# Calculated band gap and effective electron mass of crystals of space group R3m

We calculated the band gap and effective electron mass of 6 crystals of space group R3m. The method was PBE, and the program was GPAW. The results are in the table. Unlike the other columns, the mean atomic mass was not computed. It was derived from the formula.

| crystal | mean atomic mass (u) | band gap (eV) | electron mass (mₑ) |
|---|---|---|---|
| Y3ZnTlAsP3 | 78 | 0.97 | 0.722 |
| HfTiC2 | 63 | 0.35 | 0.520 |
| Zn3SiO5 | 34 | 1.05 | 0.290 |
| Si7Ge3 | 41 | 0.37 | 0.284 |
| K4ZnBiAs | 72 | 0.52 | 0.201 |
| Tl3SbTe3 | 160 | 0.56 | 0.196 |

Of all the crystals, Zn3SiO5 reached the largest band gap: 1.05 eV. HfTiC2 had the smallest band gap: 0.35 eV. Knowing the band gap did not help to predict the effective electron mass here. The two were not clearly related. Among the crystals that contain zinc, 3 in all, the band gap averaged 0.85 eV. The remaining crystals averaged 0.43 eV. Measured band gaps are usually larger than those from PBE.